In this experiment 10 crystals of space group P-3m1 that contain nitrogen were calculated with PBEsol in Quantum ESPRESSO, and their volume per atom, elastic constant C44 and c-axis phonon-limited electron mobility at 300 K are set out below. Mobilities combine HSE06 bands (VASP) with GGA electron–phonon couplings (Quantum ESPRESSO).

```
crystal  volume per atom (Å³)  C44 (GPa)  c-axis phonon-limited electron mobility at 300 K (cm²/(V s))
AlIn2N3                11.099      110.7                                                        1411.4
ScIn2N3                12.039       91.5                                                        1162.2
AlGa2N3                 9.045      144.0                                                         643.1
Al2GaN3                 8.673      163.5                                                         536.3
Al2InN3                 9.697      137.8                                                         518.0
Y2AlN3                 12.305      109.2                                                         449.9
Sc2GaN3                10.556       97.8                                                         368.2
SrMg2N2                14.225       84.6                                                         324.7
Zr2SN2                 14.245      101.2                                                         126.9
Li2ZrN2                 9.966      108.4                                                          11.0
```

The elastic constant C44 ranges from 84.6 GPa for SrMg2N2 to 163.5 GPa for Al2GaN3. Sorting the table by volume per atom shows the elastic constant C44 decreasing for the most part. Y2AlN3 and Sc2GaN3 do not fit the pattern. With 12.305 Å³, Y2AlN3 has a larger volume per atom than Sc2GaN3 with 10.556 Å³, yet the elastic constant C44 of Y2AlN3 (109.2 GPa) is higher than that of Sc2GaN3 (97.8 GPa).